# Calculated volume per atom, density and formation energy for crystals of four elements

Below are volume per atom, density and formation energy of 8 crystals of four elements. We calculated them with SIESTA at the LDA level. Mean atomic masses were not calculated. They were taken from the formulas.

```
crystal,structure,volume per atom (Å³),mean atomic mass (u),density (g/cm³),formation energy (eV/atom)
Hf4TiNbN6,P3m1,10.73,78.2,12.104,-2.2749
NbWMo2O8,P1,11.02,49.7,7.492,-2.4574
Ba2TiRuO6,Pmm2,12.25,52.0,7.046,-3.0097
Co2PdPtSi4,Pm,12.76,66.5,8.648,-0.6823
Ti3VSi3Ge,Pm,14.10,43.9,5.172,-0.6965
ScZr2Ru3P3,Amm2,14.65,69.3,7.854,-1.2514
Li5InTeN2,P4/mmm,16.00,33.9,3.518,-0.6138
Ga3SbAsP,P3m1,23.44,72.8,5.157,-0.2288
```

In this table, volume per atom and formation energy tend to rise together. The tendency does not hold for Ba2TiRuO6 compared with Hf4TiNbN6. Ba2TiRuO6 has the larger volume per atom, 12.25 Å³ against 10.73 Å³. Its formation energy of -3.0097 eV/atom is still lower than the -2.2749 eV/atom of Hf4TiNbN6. The largest volume per atom in the table belongs to Ga3SbAsP, at 23.44 Å³. The smallest belongs to Hf4TiNbN6, at 10.73 Å³.

With LDA, calculated volumes are usually slightly below measured ones. The densities are correspondingly slightly high.